### Band gaps for a set of crystals that contain bromine

For 12 crystals that contain bromine, we calculated the band gaps with WC in FLEUR, and the results are collected in the table below. Each structure had been relaxed with PBE before the present calculations. Unlike the other columns, the mean atomic mass is obtained from the formula rather than from the calculations.

```
crystal      structure  band gap (eV)  mean atomic mass (u)
TiBrCl          P4/nmm           0.75                  54.4
SrIBr           P4/nmm           2.99                  98.1
CuAg2Br2Cl        P3m1           0.00                  79.1
K4Pb2P2BrCl       Immm           0.00                  74.8
CdIBr           P4/nmm           0.00                 106.4
Pb2SbBr           P3m1           0.38                 154.0
KBr          rock salt           4.27                  59.5
InBr         CsCl type           0.95                  97.4
FeBr2           rutile           0.00                  71.9
NaBiBr2F2         P4mm           1.46                  71.6
Na2CuBr2Cl        P3m1           1.29                  50.8
AuBr          I4_1/amd           1.94                 138.4
```

For these crystals, knowing the band gap gives little indication of the mean atomic mass.